Point defects in crystals that contain molybdenum: maximum gap near the Fermi level and defect formation energy

Listed below are 11 point defects in crystals that contain molybdenum with their maximum gap near the Fermi level and defect formation energy. These are calculated values, obtained with rev-vdW-DF2 in VASP.

| crystal | crystal structure | defect | max. gap near the Fermi level (eV) | defect formation energy (eV) |
|---|---|---|---|---|
| W3MoSe6S2 | Cm | Se-on-S antisite (site 2 of 2), cell of 24 atoms | 0.849 | 0.57 |
| Mo2Te3Se | P3m1 | Te interstitial, cell of 25 atoms | 0.429 | 3.51 |
| WMoSe4 | C2/m | Mo-on-W antisite, cell of 24 atoms | 0.854 | −0.39 |
| MoSe2 | P6_3/mmc | H interstitial, cell of 25 atoms | 0.586 | 1.08 |
| WMoTe2S2 | P-6m2 | Te-on-S antisite, cell of 24 atoms | 0.224 | 1.18 |
| WMoTe2Se2 | P3m1 | H interstitial, cell of 25 atoms | 0.325 | 0.82 |
| MoSeS | P6_3mc | Se-on-S antisite, cell of 24 atoms | 0.744 | 0.53 |
| WMoTeSe3 | P3m1 | Se vacancy (site 6 of 6), cell of 35 atoms | 0.461 | 3.32 |
| WMoSe3S | P3m1 | S-on-Se antisite (site 3 of 3), cell of 24 atoms | 0.708 | −0.52 |
| WMoS4 | P-6m2 | S interstitial, cell of 25 atoms | 0.492 | 2.66 |
| MoS2 | P6_3/mmc | O interstitial, cell of 25 atoms | 0.733 | −0.20 |

The defect formation energy ranges from −0.52 eV for the S-on-Se antisite in WMoSe3S to 3.51 eV for the Te interstitial in Mo2Te3Se. There is a general tendency for the maximum gap near the Fermi level to be smaller where the defect formation energy is higher.

This does not hold for the Se-on-S antisite in W3MoSe6S2 and the S-on-Se antisite in WMoSe3S. The defect formation energy of the Se-on-S antisite in W3MoSe6S2 is higher, at 0.57 eV against −0.52 eV, but its maximum gap near the Fermi level is larger, at 0.849 eV against 0.708 eV. Another exception is the S interstitial in WMoS4, whose defect formation energy of 2.66 eV is higher than that of the H interstitial in WMoTe2Se2 (0.82 eV), while its maximum gap near the Fermi level (0.492 eV) is nonetheless larger than the value for the H interstitial in WMoTe2Se2 (0.325 eV). Taking separately the 4 crystals that contain tellurium, I find a mean defect formation energy of 2.21 eV, compared with 0.53 eV for the other crystals. For clarity, the defects carry no charge, and the energies assume that atoms are exchanged with the pure elements.